**Table of elastic constant C12, Poisson's ratio, elastic constant C11 and elastic constant C13 for crystals of four elements**

Calculations with PET-OMat-S in UPET gave the elastic constant C12, Poisson's ratio, elastic constant C11 and elastic constant C13 shown here for 6 crystals of four elements.

```
crystal      structure  C12 (GPa)  Poisson's ratio  C11 (GPa)  C13 (GPa)
Mg2Zn4Te3S3       P3m1      40.89             0.32       83.1       25.1
LaPb2BiO6          R-3      68.98             0.29      124.8       41.1
MgCd3Cu2O6        P31m      82.50             0.41      119.7       79.7
Y2AlInN4         P-4m2     125.47             0.33      214.7      103.1
MnFeCo3Ni3       P-4m2     127.13             0.29      223.3      147.6
YSc2Ga2N5          R3m     129.32             0.35      337.6       83.0
```

Between elastic constant C12 and Poisson's ratio there is no evident correlation here. Although MnFeCo3Ni3 and YSc2Ga2N5 are close in elastic constant C12, at 127.13 GPa and 129.32 GPa, they differ clearly in Poisson's ratio, at 0.29 and 0.35.